We consider 18 crystals of space group P2/m that contain sulfur. Their mean nearest-neighbour distance, density, lattice parameter b and formation energy, given in the table, are results of LDA calculations carried out in CP2K.

\begin{tabular}{lrrrr}
\hline
crystal & mean nearest-neighbour distance (Å) & density (g/cm³) & b (Å) & formation energy (eV/atom) \\
\hline
Sb4Te4SeS & 2.938 & 6.347 & 4.1558 & -0.19 \\
TiSnSe2S2 & 2.499 & 5.090 & 3.5415 & -0.81 \\
Sn3SeS2 & 2.867 & 5.764 & 4.0799 & -0.44 \\
Al2Si2TeS & 2.370 & 3.175 & 3.8219 & -0.45 \\
ZrSnSe2S2 & 2.592 & 5.202 & 3.6699 & -0.94 \\
Sb2TeSeS & 2.798 & 6.070 & 4.0565 & -0.17 \\
Pb3SeS2 & 2.922 & 8.343 & 4.1569 & -0.58 \\
BiSbTeSeS & 2.811 & 6.909 & 4.1112 & -0.21 \\
BiSbTeS2 & 2.784 & 6.614 & 4.0632 & -0.22 \\
SiSeS & 2.346 & 4.030 & 3.3519 & -0.55 \\
Cd3SeS2 & 2.704 & 6.546 & 3.8534 & -0.54 \\
Zr2TiSnS8 & 2.483 & 4.148 & 3.5337 & -1.35 \\
VSnS4 & 2.376 & 4.420 & 3.4076 & -0.70 \\
Ge3SeS2 & 2.670 & 5.160 & 3.7971 & -0.29 \\
Al4Se3S3 & 2.388 & 3.747 & 3.5351 & -1.00 \\
In4Se3S3 & 2.601 & 5.634 & 3.8495 & -0.57 \\
As4Te4SeS & 2.749 & 6.109 & 3.8969 & -0.10 \\
ZrSnS4 & 2.532 & 4.405 & 3.6018 & -1.06 \\
\hline
\end{tabular}

Of the crystals in the table, Sb4Te4SeS has the largest mean nearest-neighbour distance, at 2.938 Å, and SiSeS the smallest, at 2.346 Å. On the whole, crystals with a larger lattice parameter b also have a larger mean nearest-neighbour distance.

One exception is Al2Si2TeS. Its lattice parameter b of 3.8219 Å exceeds the 3.5415 Å of TiSnSe2S2, while its mean nearest-neighbour distance, at 2.370 Å, is smaller than that of TiSnSe2S2, at 2.499 Å. Consider the series Ge3SeS2 2.670 Å, Sn3SeS2 2.867 Å, Pb3SeS2 2.922 Å. Only one element is exchanged, moving down a group, and the mean nearest-neighbour distance increases with every step.